## Mean nearest-neighbour distance and estimated Vickers hardness of crystals that contain indium

Each row is one of 9 crystals that contain indium, with its mean nearest-neighbour distance and estimated Vickers hardness as calculated with PET-OMAD-S in UPET 0.3.1.

```
crystal	mean nearest-neighbour distance (Å)	estimated Vickers hardness (GPa)
AlGaInN3 (Cm)	1.944	12.39
GaInN2 (P3m1)	1.996	10.12
In4BP5 (Cm)	2.319	5.32
GaIn4BP6 (Cm)	2.326	5.60
GaIn2AsP2 (Cc)	2.436	4.78
AlGaInAs3 (P3m1)	2.488	4.61
AlGaIn2As4 (Cm)	2.502	4.38
Ga6InSb7 (R3m)	2.656	3.67
In5Sb3As2 (I-4m2)	2.726	3.27
```

There's a trend here: go to a larger mean nearest-neighbour distance and the estimated Vickers hardness tends to be lower. One exception is GaIn4BP6 against In4BP5: GaIn4BP6 has the larger mean nearest-neighbour distance (2.326 Å against 2.319 Å), yet its estimated Vickers hardness is higher, 5.60 GPa against 5.32 GPa. If we look down the mean nearest-neighbour distance column, In5Sb3As2 has the largest mean nearest-neighbour distance, 2.726 Å, while AlGaInN3 has the smallest mean nearest-neighbour distance, 1.944 Å.